Crystals of two elements, calculated volume per atom and density

Calculations with PBEsol in VASP 6.6.1 gave the volume per atom and density of 12 crystals of two elements, which are listed here. The mean atomic mass is not a calculated result but follows from the formula.

| crystal | volume per atom (Å³) | mean atomic mass (u) | density (g/cm³) |
|---|---|---|---|
| Pt2Ge (P-62m) | 15.2 | 154.3 | 16.8 |
| WC (zinc blende) | 12.7 | 97.9 | 12.8 |
| Lu2Tl (P6_3/mmc) | 25.5 | 184.8 | 12.0 |
| Hf2S (P6_3/mmc) | 18.8 | 129.7 | 11.5 |
| TlBi2 (P6/mmm) | 30.6 | 207.4 | 11.3 |
| TiNi (P4/nmm) | 13.1 | 53.3 | 6.7 |
| BaO (rock salt) | 21.2 | 76.7 | 6.0 |
| InP (rock salt) | 20.4 | 72.9 | 5.9 |
| RbTi (CsCl type) | 32.3 | 66.7 | 3.4 |
| RbSr3 (Fm-3m) | 58.0 | 87.1 | 2.5 |
| SiS2 (I-42d) | 22.3 | 30.7 | 2.3 |
| CsK3 (Cu3Au type) | 80.1 | 62.6 | 1.3 |

The largest volume per atom in the table belongs to CsK3, at 80.1 Å³. The smallest volume per atom belongs to WC, at 12.7 Å³. The volume per atom is mostly smaller where the density is higher, though not in every case. The tendency does not hold for Lu2Tl and TiNi. The density of Lu2Tl is higher, 12.0 g/cm³ against 6.7 g/cm³, but its volume per atom, 25.5 Å³, is larger than that of TiNi, 13.1 Å³. The mean atomic mass of Lu2Tl is 184.8 u, against 53.3 u for TiNi. This is why Lu2Tl is denser than TiNi even though its volume per atom is larger. One more deviation occurs between TlBi2 and InP. Despite the higher density of TlBi2 (11.3 g/cm³, compared with 5.9 g/cm³ for InP), its volume per atom is larger: 30.6 Å³ against 20.4 Å³. The higher density of TlBi2 compared with InP, despite its larger volume per atom, follows from its heavier atoms: the mean atomic mass is 207.4 u for TlBi2 and 72.9 u for InP.